The table holds calculated effective electron masses of 10 crystals of two elements. Method: PBEsol. Program: SIESTA 5.4.2. Before these calculations, the structures had been relaxed with r2SCAN. The mean atomic mass follows directly from the formula. It was not calculated.

```
crystal,structure,electron mass (mₑ),mean atomic mass (u)
HfO2,Pca2_1,1.76,70.2
Sc2O3,Pbcn,1.39,27.6
TiO2,I4_1/amd,0.55,26.6
Cs2Se3,Cmc2_1,0.51,100.5
Cs2Te3,Cmc2_1,0.48,129.7
GeO2,P6_222,0.39,34.9
SeO3,R-3c,0.36,31.7
ZnS,P6_3mc,0.17,48.7
Ga2Se3,Cc,0.14,75.3
In2O3,Pbcn,0.13,55.5
```

Here the mean atomic mass says little about the effective electron mass. No clear trend is seen.